For this table I ran Quantum ESPRESSO with PBE on 17 films with (100) faces and took their electron affinity, ionisation energy and band gap from the output. The structures themselves come from an earlier relaxation with PBEsol.

```json
[
  {"crystal": "HfO2(100)", "crystal structure": "P4_2/nmc", "film": "7.1 Å", "electron affinity (eV)": 1.966, "ionisation energy (eV)": 5.71, "band gap (eV)": 3.74},
  {"crystal": "ZrHfO4(100)", "crystal structure": "Pmmn", "film": "5.4 Å", "electron affinity (eV)": 2.098, "ionisation energy (eV)": 4.63, "band gap (eV)": 2.53},
  {"crystal": "SrZrO3(100)", "crystal structure": "Pnma", "film": "11.6 Å", "electron affinity (eV)": 2.191, "ionisation energy (eV)": 5.86, "band gap (eV)": 3.67},
  {"crystal": "SiO2(100)", "crystal structure": "P4_32_12", "film": "7.6 Å", "electron affinity (eV)": 2.302, "ionisation energy (eV)": 7.99, "band gap (eV)": 5.69},
  {"crystal": "ZrO2(100)", "crystal structure": "P4_2/nmc", "film": "7.2 Å", "electron affinity (eV)": 2.322, "ionisation energy (eV)": 5.84, "band gap (eV)": 3.52},
  {"crystal": "Si2CN4(100)", "crystal structure": "Aea2", "film": "13.8 Å", "electron affinity (eV)": 2.804, "ionisation energy (eV)": 6.58, "band gap (eV)": 3.77},
  {"crystal": "SiGe(100)", "crystal structure": "Pmma", "film": "3.9 Å, H-capped", "electron affinity (eV)": 2.843, "ionisation energy (eV)": 5.01, "band gap (eV)": 2.17},
  {"crystal": "Bi2SO2(100)", "crystal structure": "I4/mmm", "film": "7.6 Å", "electron affinity (eV)": 3.215, "ionisation energy (eV)": 4.91, "band gap (eV)": 1.70},
  {"crystal": "Sc2AlN3(100)", "crystal structure": "C2/m", "film": "13.8 Å", "electron affinity (eV)": 3.439, "ionisation energy (eV)": 4.08, "band gap (eV)": 0.64},
  {"crystal": "Ta2O5(100)", "crystal structure": "Pmmn", "film": "9.6 Å", "electron affinity (eV)": 3.692, "ionisation energy (eV)": 6.09, "band gap (eV)": 2.40},
  {"crystal": "Pb5TeSe4(100)", "crystal structure": "C2/m", "film": "12.6 Å", "electron affinity (eV)": 3.872, "ionisation energy (eV)": 4.56, "band gap (eV)": 0.68},
  {"crystal": "NbGaO4(100)", "crystal structure": "I-4m2", "film": "7.6 Å", "electron affinity (eV)": 4.178, "ionisation energy (eV)": 7.19, "band gap (eV)": 3.01},
  {"crystal": "ZnGeN2(100)", "crystal structure": "Pna2_1", "film": "8.2 Å", "electron affinity (eV)": 4.300, "ionisation energy (eV)": 5.50, "band gap (eV)": 1.20},
  {"crystal": "Bi2Se2O(100)", "crystal structure": "P4/nmm", "film": "8.1 Å", "electron affinity (eV)": 4.402, "ionisation energy (eV)": 5.21, "band gap (eV)": 0.80},
  {"crystal": "GeO2(100)", "crystal structure": "P4_12_12", "film": "9.9 Å", "electron affinity (eV)": 5.209, "ionisation energy (eV)": 8.31, "band gap (eV)": 3.10},
  {"crystal": "VBS4(100)", "crystal structure": "I-4", "film": "5.0 Å", "electron affinity (eV)": 5.371, "ionisation energy (eV)": 5.87, "band gap (eV)": 0.49},
  {"crystal": "HfGeO4(100)", "crystal structure": "Cmmm", "film": "13.1 Å", "electron affinity (eV)": 6.574, "ionisation energy (eV)": 7.89, "band gap (eV)": 1.31}
]
```

I see a general trend: a larger band gap usually comes with a smaller electron affinity. GeO2(100) and Sc2AlN3(100) don't fit the trend. Although GeO2(100) has the larger band gap (3.10 eV versus 0.64 eV), its electron affinity is larger: 5.209 eV against 3.439 eV. Si2CN4(100) is another exception: its band gap is larger than that of ZrHfO4(100) (3.77 eV against 2.53 eV), yet its electron affinity is larger (2.804 eV against 2.098 eV).